## Density, shortest interatomic distance and volume per atom for a set of elemental crystals

Listed below are the density, shortest interatomic distance and volume per atom of 14 elemental crystals, as calculated with PBEsol in the unnamed plane-wave code.

\begin{tabular}{lrrr}
\hline
crystal & density (g/cm³) & shortest distance (Å) & volume per atom (Å³) \\
\hline
Bi (Imma) & 10.7 & 3.23 & 32.4 \\
Gd (hcp) & 8.3 & 3.52 & 31.4 \\
Co (Fd-3m) & 8.9 & 2.27 & 11.0 \\
La (diamond) & 6.5 & 2.84 & 35.3 \\
Ca (I4/mmm) & 1.6 & 3.75 & 40.5 \\
C (P4\_32\_12) & 3.6 & 1.56 & 5.5 \\
Si (Cmcm) & 2.2 & 2.33 & 21.6 \\
Ir (fcc) & 22.7 & 2.71 & 14.1 \\
Hf (hcp) & 13.7 & 3.10 & 21.6 \\
C (Ia-3) & 3.6 & 1.45 & 5.5 \\
Mg (R-3m) & 1.8 & 3.17 & 22.6 \\
Yb (fcc) & 8.8 & 3.58 & 32.5 \\
Se (P3\_121) & 5.4 & 2.44 & 24.1 \\
P (black phosphorus) & 3.2 & 2.23 & 15.9 \\
\hline
\end{tabular}

Crystals with a larger volume per atom mostly have a larger shortest interatomic distance as well, though the rule does not hold for every pair. Not every pair follows this. La has a larger volume per atom than Gd, 35.3 Å³ against 31.4 Å³, yet its shortest interatomic distance is smaller: 2.84 Å against 3.52 Å. In the comparison of Se with Hf, the tendency breaks down as well. The volume per atom is larger for Se (24.1 Å³) than for Hf (21.6 Å³), but the shortest interatomic distance of Se, 2.44 Å, is smaller than the 3.10 Å found for Hf. At the top end of the shortest interatomic distance range stands Ca with 3.75 Å. The bottom end is C (Ia-3) with 1.45 Å.